The table below lists the distance to the site's neighbours and substitution energy of 10 sulfur-doped crystals. All values were calculated with MACE-MPA-0 in MACE 0.3.16.

```
crystal       crystal structure                                                            defect  mean distance to neighbours (Å)  substitution energy (eV)
Sc2Ge3Te3Se3               C2/m                                         S-doped, cell of 33 atoms                           2.7885                    −0.047
SrTiO3         cubic perovskite                                         S-doped, cell of 40 atoms                           2.2310                     4.513
La4BiSb3                  Pm-3m                                         S-doped, cell of 32 atoms                           3.1730                    −2.096
GaAs                      I-4m2  S-doped, −3% biaxial strain in the (001) plane, cell of 32 atoms                           2.4665                    −0.252
Zr3O                     P6_322                                         S-doped, cell of 24 atoms                           2.4516                     3.254
Sn4As3P                   Pm-3m                                         S-doped, cell of 32 atoms                           2.9294                    −0.917
Cu2ZnSnSe4                I-42m                                         S-doped, cell of 32 atoms                           2.3776                    −0.097
BN                     wurtzite                                         S-doped, cell of 72 atoms                           1.7920                     6.637
MgSiO3                     Pnma                                         S-doped, cell of 40 atoms                           2.2271                     6.231
Hf2IBrN2                      –                                  S-doped, sheet, cell of 24 atoms                           2.8486                     0.830
```

Of the crystals listed, S-doped La4BiSb3 has the largest distance to the site's neighbours, at 3.1730 Å, and S-doped BN has the smallest distance to the site's neighbours, at 1.7920 Å. As a rule, crystals with a larger distance to the site's neighbours have a lower substitution energy, though the tendency is not strict. Compare S-doped Hf2IBrN2 with S-doped GaAs: the distance to the site's neighbours of S-doped Hf2IBrN2 is larger (2.8486 Å against 2.4665 Å), while its substitution energy is higher (0.830 eV against −0.252 eV). This runs against the tendency.

These energies describe neutral defects, where atoms are exchanged with the pure elements.